The table lists the longitudinal speed of sound, Young's modulus and band gap of 6 crystals that contain germanium. All values were calculated with RPBE in GPAW 26.7.0.

```
crystal	structure	longitudinal speed of sound (km/s)	Young's modulus (GPa)	band gap (eV)
GeO2	rutile	7.815	299.38	0.975
SiGe	P-6m2	6.141	125.77	0.361
Ge4TeS3	Pm-3m	4.825	100.09	0.000
Ge4Te3S	Pm-3m	4.223	92.64	0.000
SiGeSn2	P-4m2	4.317	76.63	0.000
Ge3As4	P-43m	3.989	66.74	0.310
```

The longitudinal speed of sound is highest for GeO2, 7.815 km/s, and lowest for Ge3As4, 3.989 km/s. In most cases a higher Young's modulus goes with a higher longitudinal speed of sound. This is a tendency, not a law. Not every pair fits. For Ge4Te3S the Young's modulus is 92.64 GPa and the longitudinal speed of sound is 4.223 km/s. For SiGeSn2 they are 76.63 GPa and 4.317 km/s. The longitudinal speed of sound of Ge4Te3S is lower, although its Young's modulus is higher.